Band gap, volume per atom and density across crystals that contain potassium

This covers 12 crystals that contain potassium. The band gap, volume per atom and density in the table were all obtained from MS2 calculations in VASP 6.6.1.

| crystal | band gap (eV) | volume per atom (Å³) | density (g/cm³) |
|---|---|---|---|
| KF (rock salt) | 6.55 | 19.1 | 2.53 |
| KCl (rock salt) | 5.81 | 31.4 | 1.97 |
| KI (CsCl type) | 4.09 | 39.5 | 3.49 |
| KLaZr2O6 (I-42m) | 4.01 | 13.8 | 5.48 |
| KAs4BrO6 (P6/mmm) | 3.30 | 18.2 | 3.90 |
| KAs4IO6 (P6/mmm) | 2.74 | 18.8 | 4.14 |
| K3NaW2O6 (P-3) | 2.24 | 20.5 | 4.08 |
| KNbO3 (P4mm) | 1.69 | 13.2 | 4.52 |
| Cs3KAu4 (Im-3m) | 0.26 | 36.8 | 6.91 |
| KAu (CsCl type) | 0.00 | 30.3 | 6.48 |
| CsK3Au4 (Im-3m) | 0.00 | 32.6 | 6.61 |
| CsKAu2 (P4/mmm) | 0.00 | 34.8 | 6.76 |

- Split the table by whether the crystals contain gold: the 4 that do average 0.07 eV in band gap, the others 3.80 eV.
- Broadly, the crystals with a higher density are the ones with a smaller band gap, though there are exceptions.
- One exception is KLaZr2O6 compared with K3NaW2O6: the density of KLaZr2O6 is higher (5.48 g/cm³ against 4.08 g/cm³), but its band gap is larger, at 4.01 eV against 2.24 eV.